The values below are calculated, not measured. They give the mean nearest-neighbour distance and work function of 9 films with (010) faces that contain arsenic, from r2SCAN runs in VASP.

| crystal | crystal structure | film | mean nearest-neighbour distance (Å) | work function (eV) |
|---|---|---|---|---|
| B3SbAs2(010) | Imm2 | 5.2 Å | 2.101 | 5.200 |
| TaAsO(010) | P2_1/c | 11.3 Å | 2.165 | 4.585 |
| CaBAs(010) | C2/m | 3.6 Å | 2.193 | 4.768 |
| CuAsS(010) | Pnma | 3.8 Å | 2.207 | 5.142 |
| IrAs2(010) | P2_1/c | 9.1 Å | 2.399 | 4.982 |
| MoAsP(010) | Cmc2_1 | 5.7 Å | 2.404 | 4.928 |
| TaNbAsP(010) | Imm2 | 5.1 Å | 2.491 | 4.523 |
| TaNbAs4(010) | Cm | 5.1 Å | 2.546 | 4.488 |
| GaIn2Sb2As(010) | Imm2 | 11.4 Å | 2.778 | 4.360 |

As a rule, the work function is smaller where the mean nearest-neighbour distance is larger. The rule does not always hold. TaAsO(010) and IrAs2(010) are a counterexample. With 2.399 Å against 2.165 Å, IrAs2(010) has the larger mean nearest-neighbour distance. But its work function is larger: 4.982 eV, against 4.585 eV for TaAsO(010). The work function is largest for B3SbAs2(010) (5.200 eV) and smallest for GaIn2Sb2As(010) (4.360 eV). Split the table in two. The 3 crystals that contain tantalum have a mean work function of 4.532 eV. The remaining ones average 4.897 eV.